## Comparing density, Young's modulus and Poisson's ratio across crystals that contain nickel

Below are 10 crystals that contain nickel. Their density, Young's modulus and Poisson's ratio come from calculations with SevenNet-l3i5, run in SevenNet.

\begin{tabular}{lrrrr}
\hline
crystal & structure & density (g/cm³) & Young's modulus (GPa) & Poisson's ratio \\
\hline
HfNbNi2 & P4/mmm & 10.425 & 79.28 & 0.423 \\
MgNi2Sn & Heusler & 7.405 & 62.18 & 0.410 \\
Ni2PdPtGe4 & Pm & 9.727 & 98.11 & 0.384 \\
TaNbNi6 & Pmm2 & 10.515 & 155.66 & 0.374 \\
Ni9Sn2Sb & I4/mmm & 9.474 & 133.47 & 0.371 \\
Fe2CoNi & Pmmm & 8.329 & 186.84 & 0.359 \\
CrCoNi2B4 & Pm & 6.866 & 232.48 & 0.351 \\
CoNi2Pt & P2/m & 12.591 & 218.15 & 0.341 \\
Fe3Co3Ni4Pd2 & Cm & 9.479 & 193.19 & 0.321 \\
FeCoNi6 & P4/mmm & 8.879 & 223.39 & 0.316 \\
\hline
\end{tabular}

HfNbNi2 has the highest Poisson's ratio in the table, 0.423. At the other end, FeCoNi6 has the lowest Poisson's ratio, 0.316. The Poisson's ratio and the Young's modulus tend to move in opposite directions. A crystal with a higher Poisson's ratio usually has a lower Young's modulus. CrCoNi2B4 and Fe3Co3Ni4Pd2 go against this tendency. CrCoNi2B4 has the higher Poisson's ratio of the two (0.351 and 0.321), but its Young's modulus of 232.48 GPa is higher than that of Fe3Co3Ni4Pd2, which is 193.19 GPa. It helps to look at a subset. Among the crystals, 5 contain cobalt. Their mean Poisson's ratio is 0.338, against 0.392 for the remaining ones.